Computed net spin moment per atom and surface energy for films that contain silicon

The net spin moment per atom and surface energy of 8 films that contain silicon were computed at the PBE level with Quantum ESPRESSO. The table below gives the results.

| crystal | crystal structure | film | net moment per atom (μB) | surface energy (J/m²) |
|---|---|---|---|---|
| CoMoSi(110) | half-Heusler | 9.8 Å | 0.0 | 1.8 |
| CrMoSiGe(001) | P2_1 | 14.5 Å | 0.3 | 2.2 |
| VPtSi(110) | half-Heusler | 4.1 Å | 0.4 | 1.7 |
| FeCoSi2(100) | P2_1 | 4.4 Å | 0.5 | 2.1 |
| LaMnSi2(001) | Cmcm | 6.0 Å | 0.6 | 1.3 |
| Fe2SiGe(001) | P2_1 | 9.2 Å | 0.8 | 1.8 |
| Mn2GaSi(100) | Pmn2_1 | 3.8 Å | 1.4 | 1.2 |
| Fe3Si(110) | Fm-3m | 5.9 Å | 1.6 | 2.2 |

The 3 crystals that contain iron had a mean surface energy of 2.0 J/m². The others had a mean of 1.6 J/m². In this set, the net spin moment per atom did not follow the surface energy in any clear way.